Crystals of space group P3m1: calculated elastic constant C12, minimum optical phonon frequency, lattice parameter a and elastic constant C11

The elastic constant C12, minimum optical phonon frequency, lattice parameter a and elastic constant C11 of 12 crystals of space group P3m1 are tabulated below. I obtained them from calculations with PET-OMAD-S+D3(BJ), carried out in UPET.

```
crystal     C12 (GPa)  min. optical phonon at Γ (cm⁻¹)  a (Å)  C11 (GPa)
Y2Al3GaN6         148                             77.2  3.078        412
Sc2Al3GaN6        125                            106.3  2.973        492
ScGa5N6           125                             58.0  3.206        303
TiSi3C4           110                            121.0  3.113        403
Si4SnC5           107                             99.0  3.152        419
Hf2Si3C5           99                             24.4  3.233        333
W2Mo2TeS7          64                             22.7  3.151        234
ZnCdSe2            48                             37.2  4.075         83
Al2SbAs            45                             38.0  4.124        101
Zn3Te2S            41                             35.3  4.082        101
ZnCdTe2            40                             31.1  4.359         71
W4Te3Se5           36                             20.2  3.316        208
```

Sorting the table by elastic constant C12 puts most crystals in a similar order by minimum optical phonon frequency, so a higher elastic constant C12 usually means a higher minimum optical phonon frequency. I find that Y2Al3GaN6 and TiSi3C4 break the tendency. Y2Al3GaN6 has the higher elastic constant C12 (148 GPa to 110 GPa), while its minimum optical phonon frequency, 77.2 cm⁻¹, is lower than that of TiSi3C4, 121.0 cm⁻¹. The same happens with Hf2Si3C5 and Al2SbAs. Although Hf2Si3C5 has the higher elastic constant C12 (99 GPa versus 45 GPa), its minimum optical phonon frequency is lower: 24.4 cm⁻¹ against 38.0 cm⁻¹ for Al2SbAs. Taking only the 4 crystals that contain tellurium, I get a mean minimum optical phonon frequency of 27.3 cm⁻¹, compared with 70.1 cm⁻¹ for all other entries.